**Calculated maximum shift of a host atom, density of states near the Fermi level, defect formation energy and maximum atomic spin moment of carbon interstitials**

We calculate the maximum shift of a host atom, density of states near the Fermi level, defect formation energy and maximum atomic spin moment of 6 carbon interstitials with PBE in the unnamed plane-wave code, and the table below gives the results.

| crystal | crystal structure | defect | max. shift of a host atom (Å) | DOS within 0.4 eV of the Fermi level (states/eV per atom) | defect formation energy (eV) | max. spin moment of an atom (μB) |
|---|---|---|---|---|---|---|
| BaEuSi4 | P-3m1 | C interstitial, cell of 25 atoms | 0.697 | 0.74 | 2.204 | 6.661 |
| FeNiPt | Cm | C interstitial, cell of 37 atoms | 0.153 | 0.95 | 0.783 | 2.938 |
| Ni3Pt | Cu3Au type | C interstitial, cell of 33 atoms | 0.052 | 1.46 | 0.666 | 0.693 |
| Fe | I4/mmm | C interstitial, cell of 33 atoms | 0.136 | 1.22 | 0.278 | 1.786 |
| Mn3Fe3Ge2 | Amm2 | C interstitial, cell of 33 atoms | 0.140 | 0.91 | 0.062 | 2.031 |
| Ta4Co2N | Fd-3m | C interstitial, cell of 29 atoms | 0.091 | 0.88 | -0.072 | 0.653 |

The defect formation energy tends to rise with the maximum atomic spin moment: where the maximum atomic spin moment is larger, the defect formation energy is mostly higher too. The C interstitial in Mn3Fe3Ge2 and the C interstitial in Ni3Pt go against this tendency. The maximum atomic spin moment of the C interstitial in Mn3Fe3Ge2 is larger (2.031 μB against 0.693 μB), yet its defect formation energy is lower (0.062 eV against 0.666 eV). The defect formation energy is highest for the C interstitial in BaEuSi4, at 2.204 eV, and lowest for the C interstitial in Ta4Co2N, at -0.072 eV. Each defect is neutral, and its energy counts atoms exchanged with the pure elements.